Calculated formation energy, volume per atom and maximum zone-centre phonon frequency without LO shift for a set of crystals that contain tin

The formation energy, volume per atom and maximum zone-centre phonon frequency without LO shift shown below for 8 crystals that contain tin were calculated with PET-MAD-S 1.6, with every run done in UPET.

```
crystal             formation energy (eV/atom)  volume per atom (Å³)  max. phonon at Γ, no LO shift (cm⁻¹)
Cu3AuSn4 (C2/m)                         -0.020                 19.76                                220.67
Cu3AuSn4 (Pmma)                          0.008                 19.88                                234.59
Ge4SnC (P3m1)                            0.543                 21.02                                623.35
Ga2SnPbAs2P2 (Cm)                       -0.047                 21.88                                298.96
Si5Sn6C (P3m1)                           0.531                 25.47                                579.61
Sn5Se4S (Immm)                          -0.416                 26.89                                172.58
SrCdSn2 (Amm2)                          -0.297                 30.79                                171.47
K2HgSnTe2S2 (Fmm2)                      -0.691                 37.47                                315.32
```

Of all the crystals in the table, K2HgSnTe2S2 has the largest volume per atom (37.47 Å³) and Cu3AuSn4 (C2/m) has the smallest volume per atom (19.76 Å³). On the whole, the higher the formation energy, the smaller the volume per atom. Ge4SnC goes against the trend when set beside Cu3AuSn4 (C2/m). Its formation energy is higher, 0.543 eV/atom against -0.020 eV/atom, while its volume per atom is larger, 21.02 Å³ against 19.76 Å³.